## Crystals of space group P3m1: effective hole mass and elastic constant C11

We ran PBE+D3(BJ) calculations in VASP for 9 crystals of space group P3m1. The table shows the resulting effective hole mass and elastic constant C11.

\begin{tabular}{lrr}
\hline
crystal & hole mass (mₑ) & C11 (GPa) \\
\hline
ZrHfSeS3 & 0.30 & 135.66 \\
ZnHgS2 & 0.20 & 86.05 \\
Al4TeSeS2 & 0.30 & 95.59 \\
TiPBr & 1.21 & 112.79 \\
Sc2Te2ICl & 0.61 & 65.75 \\
Ga4TeSe3 & 0.14 & 87.15 \\
In4SeS3 & 0.23 & 70.80 \\
Ga4Se3S & 0.26 & 96.78 \\
Ca2BrCl3 & 1.41 & 46.93 \\
\hline
\end{tabular}

The elastic constant C11 does not tell you much about the effective hole mass here. We see no clear trend. Ca2BrCl3 has the lowest elastic constant C11 of all entries. ZrHfSeS3 has the highest elastic constant C11.